Point defects in crystals that contain zinc: change in volume per atom, distance to the site's neighbours and maximum gap near the Fermi level

We calculated the change in volume per atom, distance to the site's neighbours and maximum gap near the Fermi level of 12 point defects in crystals that contain zinc with r2SCAN, using the unnamed code. The results are shown in the table below.

| crystal | crystal structure | defect | change in volume (%) | mean distance to neighbours (Å) | max. gap near the Fermi level (eV) |
|---|---|---|---|---|---|
| Cu2ZnSnS4 | I-4 | Si-doped, cell of 40 atoms | −1.98 | 2.1679 | 0.66 |
| Zn3N2 | Ia-3 | Li-doped, cell of 40 atoms | −0.72 | 2.1330 | 0.28 |
| ZnIn2Se4 | I-4 | 25% Cd, +0.75% biaxial strain in the (001) plane | −0.56 | 2.6351 | 1.49 |
| ZnCdO2 | Pmn2_1 | 12.5% In | −0.07 | 2.1010 | 0.48 |
| MgZn6Te2Se5 | R3m | Fe-doped, cell of 42 atoms | −0.02 | 2.5911 | 0.56 |
| ZnAg2SiTe4 | I-4 | Ga-doped, cell of 40 atoms | 0.14 | 2.6268 | 1.03 |
| Mg2Zn3S5 | R3m | As-doped, cell of 30 atoms | 1.28 | 2.5184 | 1.45 |
| ZnGeP2 | I-42d | Se-doped, cell of 32 atoms | 1.45 | 2.5140 | 0.94 |
| MgZnO2 | R-3m | Ga-doped, cell of 32 atoms | 1.55 | 2.0644 | 2.65 |
| ZnCd5Se2S4 | Cm | Cl-doped, cell of 24 atoms | 2.53 | 2.7547 | 1.34 |
| ZnO | zinc blende | 6.25% Pb | 3.64 | 2.3152 | 1.57 |
| Mg3ZnO4 | Pm-3m | 16.7% Bi | 14.86 | 2.3521 | 2.14 |

In this table, a larger maximum gap near the Fermi level mostly comes with a larger change in volume per atom. We should read this as a tendency, since not every pair of crystals follows it. ZnIn2Se4 with 25% Cd does not follow this pattern. Its maximum gap near the Fermi level of 1.49 eV is larger than the 0.94 eV of Se-doped ZnGeP2, yet its change in volume per atom, −0.56 %, is smaller than that of Se-doped ZnGeP2 (1.45 %). The 4 crystals that contain oxygen have a mean maximum gap near the Fermi level of 1.71 eV, while the rest have a mean of 0.97 eV.